### Computed formation energy and maximum atomic spin moment for crystals of space group P4/mmm that contain molybdenum

Calculations with PBE in VASP 6.6.1 provided the formation energy and maximum atomic spin moment of 7 crystals of space group P4/mmm that contain molybdenum, which are listed in the table below. The mean atomic mass in the table is not a calculated result but follows directly from the chemical formula.

| crystal | formation energy (eV/atom) | max. spin moment of an atom (μB) | mean atomic mass (u) |
|---|---|---|---|
| Ta4Co2WMo | -0.11 | 1.1 | 140.2 |
| TaIn6Mo | 0.29 | 1.0 | 120.7 |
| CoMo3 | 0.16 | 1.4 | 86.7 |
| TaCo6Mo | -0.13 | 0.3 | 78.8 |
| FeMo | 0.15 | 2.6 | 75.9 |
| Al4Ni15Mo | -0.37 | 0.3 | 54.2 |
| CrMoO6 | -1.54 | 0.1 | 30.5 |

- The maximum atomic spin moment and the formation energy tend to rise together: where the maximum atomic spin moment is larger, the formation energy is mostly higher too.
- The comparison of FeMo with TaIn6Mo departs from the trend: the maximum atomic spin moment is 2.6 μB for FeMo and 1.0 μB for TaIn6Mo, but the formation energy is 0.15 eV/atom and 0.29 eV/atom, so FeMo has the lower value.
- The maximum atomic spin moment ranges from 0.1 μB for CrMoO6 to 2.6 μB for FeMo.